## Computed densities of states near the Fermi level across crystals of space group P3m1 that contain sulfur

For 8 crystals of space group P3m1 that contain sulfur I computed the densities of states near the Fermi level with PBE in CP2K 2026.2, and the results are collected in the table below. These calculations start from structures that had already been relaxed with rev-vdW-DF2. The mean atomic mass given in the table is derived from the formula alone.

```
crystal    DOS within 0.2 eV of the Fermi level (states/eV per atom)  mean atomic mass (u)
WSnSe2S2                                                       0.245                  87.4
ReSnSe2S2                                                      0.402                  87.8
TaMoSe3S                                                       0.431                  91.0
Ti2TeSeS2                                                      0.474                  61.1
ReMoSe3S                                                       0.486                  91.9
PtWTe2S2                                                       0.511                 116.4
WPbTe2S2                                                       0.578                 118.4
WGeTe2S2                                                       0.585                  96.0
```

WGeTe2S2 has the highest density of states near the Fermi level in the table at 0.585 states/eV per atom, while WSnSe2S2 has the lowest at 0.245 states/eV per atom. Crystals with a higher mean atomic mass tend to have a higher density of states near the Fermi level as well, though the trend is not strict. One pair that goes against the trend is ReSnSe2S2 and Ti2TeSeS2. The mean atomic mass is 87.8 u for ReSnSe2S2 and 61.1 u for Ti2TeSeS2, while the density of states near the Fermi level is 0.402 states/eV per atom and 0.474 states/eV per atom, so the density of states near the Fermi level of ReSnSe2S2 is lower despite its higher mean atomic mass. For the 5 crystals that contain selenium, the mean density of states near the Fermi level is 0.408 states/eV per atom. The rest of the table averages 0.558 states/eV per atom. WSnSe2S2 and ReSnSe2S2 have nearly the same mean atomic mass (87.4 u and 87.8 u), yet their density of states near the Fermi level differs clearly, at 0.245 states/eV per atom and 0.402 states/eV per atom. Keep in mind that this kind of calculation says nothing about whether every one of these crystals can be made. Some are known only on paper.